We report the density, lattice parameter c and formation energy of 8 crystals of space group P2/c. All values were obtained from HSE06 calculations performed with VASP 6.6.1. These results do not show that every crystal considered can be synthesised. Several of the structures are hypothetical.

```
crystal      density (g/cm³)  c (Å)  formation energy (eV/atom)
GaInAg2O4                7.2   5.43                     −1.1979
Ca2Mg4Se3S3              3.4   6.73                     −1.7082
VInO4                    5.8   4.93                     −2.0689
TaVBi2O8                 7.2   6.19                     −2.0727
VGaO4                    5.3   4.74                     −2.1587
NbInO4                   6.3   5.14                     −2.3902
TaInO4                   8.2   5.17                     −2.4822
Hf2SiGeO8                7.3   5.57                     −3.0656
```

- The largest lattice parameter c in the table, 6.73 Å, belongs to Ca2Mg4Se3S3, and the smallest, 4.74 Å, to VGaO4.
- Within this table, no clear relation between the formation energy and the lattice parameter c is apparent.
- The 4 crystals that contain indium have a mean lattice parameter c of 5.17 Å, compared with 5.81 Å for the remaining entries.
- Descending one group of the periodic table, as in VInO4 4.93 Å, NbInO4 5.14 Å, TaInO4 5.17 Å, the lattice parameter c rises monotonically.